The table lists the density of states near the Fermi level and net spin moment per atom of 9 crystals that contain iron, calculated with r2SCAN+rVV10 in VASP 6.6.1. Before these calculations, the structures had been relaxed with PBEsol. Of the listed quantities, the mean atomic mass is the one that does not depend on the calculations, since the formula determines it.

```
crystal              DOS within 0.2 eV of the Fermi level (states/eV per atom)  net moment per atom (μB)  mean atomic mass (u)
Fe5Co3 (Im-3m)                                                             0.2                       2.4                  57.0
Fe4Co (I4/mmm)                                                             0.4                       2.5                  56.5
FeNi2O3 (P-3m1)                                                            0.4                       1.3                  36.9
FeNi2Pt (Pmma)                                                             0.6                       1.3                  92.1
CsFeSb (P4/nmm)                                                            0.6                       0.0                 103.5
FePt3 (Cu3Au type)                                                         0.7                       1.2                 160.3
La2AlFeO6 (R-3)                                                            0.8                       0.2                  45.7
LuYFe4 (F-43m)                                                             0.8                       1.2                  81.2
LuFe2 (cubic Laves)                                                        1.0                       1.2                  95.6
```

There is a general trend in the table. When the net spin moment per atom is larger, the density of states near the Fermi level is in most cases lower. An exception can be seen in LuYFe4 and CsFeSb. With a net spin moment per atom of 1.2 μB against 0.0 μB, LuYFe4 has the larger net spin moment per atom, and still its density of states near the Fermi level is higher: 0.8 states/eV per atom against 0.6 states/eV per atom for CsFeSb.